The table lists the band gaps of 8 crystals that contain tin, calculated with HSE06 in VASP. Relaxation of the structures was done separately, with PBE, before the present calculations. Mean atomic masses are taken from the formulas, not from the calculations.

| crystal | mean atomic mass (u) | band gap (eV) |
|---|---|---|
| Sc2SnPbO6 (R3) | 51 | 3.5 |
| SrSnN2 (P4/nmm) | 59 | 1.5 |
| Ge2Sn4Te5Se (P3m1) | 111 | 0.5 |
| Ba2SnPbO6 (Fm-3m) | 70 | 0.3 |
| Ba2RuSnO6 (P4/mmm) | 59 | 0.0 |
| KScHfSnO6 (Pm) | 48 | 4.1 |
| Zn2GeSnO6 (R3) | 42 | 3.3 |
| SnF2 (P4_12_12) | 52 | 4.3 |

Where the band gap is larger, the mean atomic mass is mostly lower. An exception is SnF2. With a larger band gap than Zn2GeSnO6 (4.3 eV and 3.3 eV), it has the higher mean atomic mass (52 u and 42 u). Ge2Sn4Te5Se and Ba2RuSnO6 form a further exception. Although Ge2Sn4Te5Se has a larger band gap (0.5 eV, compared with 0.0 eV for Ba2RuSnO6), its mean atomic mass is higher: 111 u, compared with 59 u.